# Calculated band gaps of crystals that contain aluminium

For 7 crystals that contain aluminium we have calculated the band gaps with LDA, using GPAW 26.7.0, and the results are collected in the following table. The geometry of each crystal comes from an earlier relaxation with PBE, which is a different method from the one used here. The mean atomic mass needs no calculation of this kind, since the formula determines it.

```
crystal      structure  mean atomic mass (u)  band gap (eV)
Ti7Al4Ru3         P4mm                 53.30            0.0
Al3Cu2           P-3m1                 41.61            0.0
AlCo2Ag2As        P3m1                 72.58            0.0
Al2Ga2InAs5       Imm2                 68.28            0.2
YSc3Al2N6           Cm                 30.15            0.5
GaAlP2            Ima2                 39.66            1.5
Al2Ga3InN6          Pm                 38.50            1.6
```

Crystals with a larger band gap tend to have a lower mean atomic mass, though the rule is not without exceptions. Exceptions exist, and Al2Ga2InAs5 and Al3Cu2 provide one. Although Al2Ga2InAs5 has the larger band gap of the two, 0.2 eV against 0.0 eV, its mean atomic mass of 68.28 u is higher than that of Al3Cu2, 41.61 u. Measured band gaps are usually larger than those obtained with LDA.